This table holds calculated values of minimum direct gap, effective electron mass and effective hole mass for 10 crystals that contain selenium. The calculations used WC and were run in SIESTA. Structures used here come from earlier relaxations with r2SCAN.

```
crystal     structure  minimum direct gap (eV)  electron mass (mₑ)  hole mass (mₑ)
Mg4TeSe3         P3m1                      1.7                0.19           0.496
Mg4PbSe2S3       I4mm                      1.1                0.37           0.904
Zn5Te4Se          R3m                      0.8                0.09           0.197
Zn5Te3Se2          Cm                      1.1                0.09           0.204
Lu4Cu4Se7S       Imm2                      1.4                0.25           1.178
Zn6Te3Se2S       P3m1                      0.6                0.10           0.253
Zn4TeSe3         P3m1                      0.6                0.09           0.261
Sc4Cu4Se7S       Imm2                      1.4                1.24           1.151
Cd5Te3Se2          Cm                      0.5                0.05           0.132
Al4Cu4Se7S       Imm2                      0.9                0.14           0.381
```

- Sc4Cu4Se7S reaches the largest effective electron mass in the table (1.24 mₑ), while Cd5Te3Se2 has the smallest (0.05 mₑ).
- Crystals with a larger effective electron mass mostly have a larger effective hole mass as well.
- Mg4PbSe2S3 and Lu4Cu4Se7S go against this tendency. Mg4PbSe2S3 has the larger effective electron mass (0.37 mₑ against 0.25 mₑ), yet its effective hole mass, 0.904 mₑ, is smaller than that of Lu4Cu4Se7S, 1.178 mₑ.

A calculation of this kind does not establish that a crystal can be made. Several of the crystals listed exist only on paper.